**Data for crystals of three elements: band gaps**

This table contains calculated band gaps for 12 crystals of three elements. Method: HSE06@PBE. Code: GPAW. The atomic positions and cell shapes come from an earlier relaxation with r2SCAN. Mean atomic masses are derived from the formulas, not from the calculations.

```
crystal          structure  band gap (eV)  mean atomic mass (u)
HfSnS4                Imma           1.19                 70.91
Zn7CdO8               P3m1           1.69                 43.63
Al2AsP                 R3m           2.07                 39.96
SiSn3C4              P-43m           2.43                 54.03
Hf3Si3N8              Imm2           2.67                 52.27
HfSnO3    cubic perovskite           2.73                 69.04
KAgBr2               P-3m1           3.57                 76.69
BaNa2S2              P-3m1           3.95                 49.49
Rb2ICl              P4/mmm           4.24                 83.32
AlB2N3                P3m1           4.48                 15.10
LaLuO3                P3m1           5.97                 72.38
YInF6               P4/mmm           6.73                 39.71
```

No clear relation between band gap and mean atomic mass appears in this table.